# Band gap and surface energy across films that contain oxygen

Take 18 films that contain oxygen. Their band gap and surface energy, as listed below, were obtained from r2SCAN calculations in the unnamed code.

| crystal | crystal structure | film | band gap (eV) | surface energy (J/m²) |
|---|---|---|---|---|
| KClO3(11-20) | R3m | 17.1 Å | 5.65 | 0.18 |
| YPO4(110) | I4_1/amd | 4.9 Å | 5.09 | 1.05 |
| HfO2(001) | P2_1/c | 13.1 Å | 4.27 | 1.72 |
| Al2O3(11-20) | R-3c | 9.6 Å | 4.03 | 2.27 |
| SiGeO4(010) | Cmmm | 6.1 Å | 3.34 | 1.00 |
| PaYO4(110) | I4_1/amd | 5.7 Å | 3.31 | 1.45 |
| SnSiO4(100) | I-4 | 5.3 Å | 3.20 | 0.66 |
| Zr3HfO8(010) | Immm | 10.4 Å | 3.04 | 1.26 |
| InBiO3(11-20) | R3c | 11.7 Å | 2.76 | 1.08 |
| BiVO4(101) | I4_1/a | 14.0 Å | 2.69 | 0.42 |
| GeSnO4(001) | P2_1/c | 10.3 Å | 1.69 | 1.60 |
| SrCoGe2O6(001) | C2/c | 5.3 Å | 1.50 | 1.09 |
| Y2BiO2(101) | I4/mmm | 11.1 Å | 0.00 | 0.99 |
| VO2(110) | rutile | 12.8 Å | 0.00 | 0.34 |
| CrAg2O2(10-10) | P-3m1 | 10.1 Å | 0.00 | 1.19 |
| WO2(110) | P4_2/mnm | 3.5 Å | 0.00 | 1.65 |
| Ca2CuO3(100) | Immm | 4.8 Å | 0.00 | 1.82 |
| LiNb2O5(010) | Pmmn | 12.1 Å | 0.00 | 0.92 |

Sorting by band gap does not sort the surface energy. The two look unrelated in this set of crystals. Al2O3(11-20) has the highest surface energy here, 2.27 J/m². KClO3(11-20) has the lowest, 0.18 J/m².